## Computed surface energy and mean nearest-neighbour distance for films with (001) faces

Here are surface energy and mean nearest-neighbour distance of 11 films with (001) faces. Every number comes from a MACE-MPA-0+D3(BJ) calculation in MACE.

```
crystal       crystal structure    film  surface energy (J/m²)  mean nearest-neighbour distance (Å)
SiGeO4(001)              P2_1/c   4.7 Å                  1.313                                1.661
SnSO(001)                 P2_13   5.7 Å                  0.695                                2.171
GaBiO3(001)                C2/m   6.9 Å                  0.685                                2.055
AlN(001)              rock salt  16.2 Å                  1.944                                1.996
TaNO(001)                P2_1/c  10.3 Å                  1.886                                1.972
W2MoSi6(001)               C222  13.2 Å                  2.590                                2.525
MgHf2O5(001)               Cmcm  10.5 Å                  1.899                                1.973
InSe(001)                  Pnnm   6.2 Å                  0.645                                2.593
TiO2(001)                  C2/m  18.8 Å                  0.652                                1.861
CoSi(001)                 P2_13  11.0 Å                  2.849                                2.289
Cs2CdF4(001)             I4/mmm   7.4 Å                  0.281                                2.518
```

- The highest surface energy in the table belongs to CoSi(001) (2.849 J/m²), the lowest to Cs2CdF4(001) (0.281 J/m²).
- I see no consistent connection between surface energy and mean nearest-neighbour distance in these data.
- 3 of the crystals contain silicon. Their mean surface energy is 2.251 J/m², compared with 1.086 J/m² for the rest.
- With surface energy at 0.645 J/m² and 0.652 J/m², InSe(001) and TiO2(001) are almost equal there, yet their mean nearest-neighbour distance differs: 2.593 Å against 1.861 Å.